### Calculated bulk modulus, density, elastic constant C13 and elastic constant C44 for crystals of space group R3

Calculations with SevenNet-0 in SevenNet 0.13.0 gave the bulk modulus, density, elastic constant C13 and elastic constant C44 of the 11 crystals of space group R3 listed here.

| crystal | bulk modulus (GPa) | density (g/cm³) | C13 (GPa) | C44 (GPa) |
|---|---|---|---|---|
| Si5Sn3 | 47.55 | 4.4 | 41.1 | 11.76 |
| NiSnBi2O6 | 84.92 | 8.4 | 44.6 | 41.04 |
| LiHf2InO6 | 107.11 | 7.6 | 59.1 | 43.94 |
| In3AsO6 | 98.04 | 6.4 | 62.3 | 27.96 |
| Mg2ZrSiO6 | 142.96 | 4.2 | 67.0 | 69.84 |
| GaHgSn2O6 | 116.60 | 7.9 | 73.5 | 32.13 |
| AlGaO3 | 178.89 | 4.9 | 77.5 | 72.66 |
| Al2RuBiO6 | 143.29 | 7.3 | 87.3 | 56.59 |
| Sc2FeRuO6 | 146.74 | 5.0 | 112.5 | 58.43 |
| Ni3RuSi4 | 177.76 | 6.8 | 158.1 | 33.92 |
| TaNbMoP3 | 186.27 | 8.2 | 172.7 | 94.88 |

Of all entries, the density of NiSnBi2O6 was highest (8.4 g/cm³), and that of Mg2ZrSiO6 was lowest (4.2 g/cm³). No clear relation between elastic constant C13 and density was seen in this table.